On the minimum direct gap, Young's modulus, longitudinal speed of sound and effective electron mass of crystals that contain sodium

In the table that follows, 14 crystals that contain sodium are listed together with their minimum direct gap, Young's modulus, longitudinal speed of sound and effective electron mass. These values were not measured but calculated, with LDA in VASP 6.6.1.

\begin{tabular}{lrrrr}
\hline
crystal & minimum direct gap (eV) & Young's modulus (GPa) & longitudinal speed of sound (km/s) & electron mass (mₑ) \\
\hline
NaTaO2 (P6\_3/mmc) & 1.500 & 299.38 & 6.059 & 1.31 \\
Cs2NaBiF6 (Fm-3m) & 5.204 & 57.83 & 3.647 & 1.26 \\
Ba6Na2BiSbO12 (R-3) & 2.374 & 115.78 & 4.890 & 0.65 \\
Na2TaNbO6 (R3) & 2.715 & 193.13 & 6.419 & 0.62 \\
NaTlF4 (R-3m) & 3.100 & 75.73 & 4.096 & 0.55 \\
NaInF4 (R-3m) & 4.417 & 87.10 & 4.966 & 0.53 \\
NaNbSeS (P-6m2) & 0.923 & 127.61 & 5.384 & 0.50 \\
NaTaSeS (P-6m2) & 1.041 & 131.45 & 4.620 & 0.45 \\
Cs2NaAlF6 (Fm-3m) & 7.386 & 63.12 & 4.236 & 0.44 \\
NaLi2As (Heusler) & 1.847 & 73.45 & 5.190 & 0.29 \\
Na2S (antifluorite) & 2.497 & 50.40 & 5.521 & 0.27 \\
NaTaSO2 (P4/mmm) & 1.292 & 228.75 & 6.876 & 0.26 \\
Na2Se (antifluorite) & 2.050 & 41.82 & 4.249 & 0.22 \\
KNaTe (P4/nmm) & 2.019 & 27.79 & 3.297 & 0.21 \\
\hline
\end{tabular}

- The Young's modulus ranged from 27.79 GPa for KNaTe to 299.38 GPa for NaTaO2.
- Where the longitudinal speed of sound was higher, the Young's modulus was mostly higher too.
- This did not hold for Na2S and NaTaSeS. The longitudinal speed of sound of Na2S was higher (5.521 km/s against 4.620 km/s), while its Young's modulus was lower (50.40 GPa against 131.45 GPa).
- Crystals that contain tantalum, of which there were 4, had a mean Young's modulus of 213.18 GPa, compared with 72.06 GPa for all others.